The table below lists the surface energy and mean nearest-neighbour distance I have calculated so far for 9 films that contain caesium, using PET-MAD-S 1.6 in UPET.

```
crystal	crystal structure	film	surface energy (J/m²)	mean nearest-neighbour distance (Å)
Cs2SnI6(111)	Fm-3m	20.0 Å	0.07	3.149
Cs2RbI3(110)	I4/mmm	11.3 Å	0.10	3.745
Cs2PdI6(100)	I4/mmm	18.5 Å	0.12	2.979
Cs2AgF4(001)	I4/mmm	7.4 Å	0.14	2.444
Cs2RbKS6(010)	Cm	11.4 Å	0.26	2.564
CsF(110)	rock salt	12.8 Å	0.31	2.879
Cs2O(001)	Pnnm	6.3 Å	0.33	2.739
Cs2SnF6(11-20)	P-3m1	12.6 Å	0.34	2.196
Cs2InAgF6(110)	Fm-3m	12.7 Å	0.40	2.305
```

Among these results, Cs2SnI6(111) has the lowest surface energy (0.07 J/m²) and Cs2InAgF6(110) the highest surface energy (0.40 J/m²). Broadly, a crystal with a larger mean nearest-neighbour distance has a lower surface energy in these results.

The trend does not hold for CsF(110) and Cs2AgF4(001). Although the mean nearest-neighbour distance of CsF(110) is larger (2.879 Å compared with 2.444 Å), its surface energy of 0.31 J/m² is higher than the 0.14 J/m² of Cs2AgF4(001). Among the crystals that contain iodine, 3 in all, the surface energy averages 0.10 J/m², against 0.30 J/m² for the others.